This section reports calculated minimum direct gap and electron affinity for 14 films with (10-10) faces. All values come from HSE06@PBE calculations carried out in GPAW 26.7.0. Each structure had already been relaxed with PBE, and these calculations were performed on the resulting geometries.

| crystal | crystal structure | film | minimum direct gap (eV) | electron affinity (eV) |
|---|---|---|---|---|
| MgS(10-10) | P6_3mc | 3.5 Å | 2.078 | 3.37 |
| Zn3Te2S(10-10) | – | 11 Å, S at the surface | 2.058 | 3.94 |
| BN(10-10) | wurtzite | 19.9 Å | 6.229 | 1.99 |
| Pb6SeS5(10-10) | P-3m1 | 3.7 Å | 1.606 | 3.43 |
| GeC(10-10) | wurtzite | 16.9 Å, H-capped | 3.350 | 1.47 |
| Na2LiF3(10-10) | P-3m1 | 8.2 Å | 7.289 | 1.41 |
| AlGa5N6(10-10) | P31m | 14.4 Å | 3.195 | 3.59 |
| Zn4TeS3(10-10) | – | 13 Å, Te at the surface | 1.543 | 3.40 |
| SiSn(10-10) | wurtzite | 11.1 Å, H-capped | 1.405 | 3.39 |
| CsTlI2(10-10) | P-3m1 | 13.5 Å | 3.704 | 2.46 |
| CsCdBr3(10-10) | P6_3/mmc | 20.5 Å | 4.060 | 2.58 |
| Pb3Te2Se(10-10) | P-3m1 | 15.8 Å | 1.097 | 3.86 |
| SiGe3(10-10) | P6_3mc | 10.4 Å, H-capped | 1.443 | 3.38 |
| Mg3Te2Se(10-10) | P6_3mc | 7.8 Å | 3.010 | 3.20 |

The largest electron affinity in the table belongs to Zn3Te2S(10-10) (3.94 eV). The smallest electron affinity belongs to Na2LiF3(10-10) (1.41 eV). As a rule, though not without exceptions, the crystals with a larger minimum direct gap are those with a smaller electron affinity. One departure from the trend involves Zn3Te2S(10-10) and SiSn(10-10). The minimum direct gap is 2.058 eV for Zn3Te2S(10-10) and 1.405 eV for SiSn(10-10), whereas the electron affinity is 3.94 eV and 3.39 eV respectively, so the electron affinity of Zn3Te2S(10-10) is larger despite its larger minimum direct gap. If the table is divided according to whether the crystals contain tellurium, the 4 that do have a mean electron affinity of 3.60 eV and the rest 2.71 eV.